Calculations with optB88-vdW in SIESTA provide the formation energy and lattice parameter a of 6 crystals of space group P-6m2 that contain nitrogen, which are given in the table below. Whether all of these crystals can actually be made is not shown by calculations of this kind, and some of them exist only on paper.

```
crystal	formation energy (eV/atom)	a (Å)
TaNbN2	-1.5526	2.96
ScV2N2Cl	-1.4981	3.06
HfTi3AlN3	-1.7711	3.07
ScV2BrN2	-1.3478	3.12
HfAlRu3N3	-0.4532	3.17
Zr3HfAlN3	-1.7597	3.24
```

Knowing the lattice parameter a of a crystal in this table does not allow a reliable estimate of its formation energy. Of the crystals listed, HfAlRu3N3 has the highest formation energy, −0.4532 eV/atom, and HfTi3AlN3 the lowest, −1.7711 eV/atom.